**Computed density of states near the Fermi level and defect formation energy for a set of point defects in crystals that contain niobium**

The table below lists the density of states near the Fermi level and defect formation energy of 15 point defects in crystals that contain niobium, as calculated with r2SCAN in VASP.

| crystal | crystal structure | defect | DOS within 0.4 eV of the Fermi level (states/eV per atom) | defect formation energy (eV) |
|---|---|---|---|---|
| Nb3Ga | Pm-3n | Nb vacancy, cell of 31 atoms | 1.047 | 1.93 |
| Ta2NbC3 | P-3m1 | Nb vacancy, cell of 23 atoms | 0.264 | 4.11 |
| Zr3NbC2N2 | R-3m | Zr-on-Nb antisite, cell of 32 atoms | 0.297 | −0.63 |
| Nb6BC3 | Amm2 | Nb vacancy (site 4 of 4), cell of 29 atoms | 0.376 | 3.12 |
| ZrNbCN | R3m | C-on-N antisite, cell of 28 atoms | 0.301 | 1.42 |
| Nb4P3C | P3m1 | C vacancy (site 2 of 2), cell of 47 atoms | 0.505 | 2.06 |
| TaNbCo6 | P-6m2 | O interstitial, cell of 25 atoms | 0.885 | −1.10 |
| NbWC2 | P-6m2 | Nb vacancy, cell of 31 atoms | 0.215 | 3.91 |
| NbGe3 | Pm-3n | Ge-on-Nb antisite, cell of 32 atoms | 0.754 | 0.68 |
| Ta4Nb4CN3 | P3m1 | N interstitial, cell of 49 atoms | 0.415 | −1.65 |
| Nb3Mo13 | Pm-3m | Nb vacancy, cell of 31 atoms | 0.623 | 3.67 |
| Nb4WMo5 | P4/mmm | Nb-on-W antisite, cell of 40 atoms | 0.598 | −0.22 |
| Sr3NbAl2O9 | P-3m1 | Nb-on-Al antisite, cell of 45 atoms | 0.239 | −3.69 |
| TaNbCN | R3m | Ta-on-Nb antisite, cell of 28 atoms | 0.277 | 0.14 |
| TaNbN | P31m | O interstitial, cell of 28 atoms | 0.386 | −1.62 |

The lowest defect formation energy was calculated for the Nb-on-Al antisite in Sr3NbAl2O9, −3.69 eV, whereas the Nb vacancy in Ta2NbC3 reaches the highest defect formation energy in the set, 4.11 eV. The defect formation energies and densities of states near the Fermi level in the table show no consistent connection. The defects are neutral, and their energies refer to atoms exchanged with the pure elements.